# Reading a table of point defects in crystals that contain sulfur: change in volume per atom and distance to the site's neighbours

Consider the following 9 point defects in crystals that contain sulfur. Their change in volume per atom and distance to the site's neighbours were calculated using the unnamed plane-wave code at the PBE+D3(BJ) level, and the results are given in the table.

```
crystal     crystal structure                      defect  change in volume (%)  mean distance to neighbours (Å)
Sb2TeSeS                 P2/m  Ge-doped, cell of 40 atoms                -1.605                             2.86
Mo4TeSe4S3                 Pm   P-doped, cell of 24 atoms                -1.555                             2.42
InSbTe2S                  R3m  As-doped, cell of 35 atoms                -1.416                             2.91
ZnIn2S4                P6_3mc  Cu-doped, cell of 42 atoms                -0.509                             2.31
NbW2MoS8                 Pmm2  As-doped, cell of 48 atoms                 0.026                             2.55
NbMoS4                     Cm                    16.7% Ta                 0.168                             2.44
Nb2SeS3                  P3m1                      25% Ta                 0.184                             2.53
WMo3SeS7                 P3m1   I-doped, cell of 48 atoms                 1.154                             2.77
GaS                    P6_3mc  Bi-doped, cell of 48 atoms                 2.381                             2.75
```

Knowing the distance to the site's neighbours of a crystal in this table tells us little about its change in volume per atom. The distance to the site's neighbours hardly distinguishes P-doped Mo4TeSe4S3 (2.42 Å) from NbMoS4 with 16.7% Ta (2.44 Å), yet their changes in volume per atom differ markedly, at -1.555 % and 0.168 %.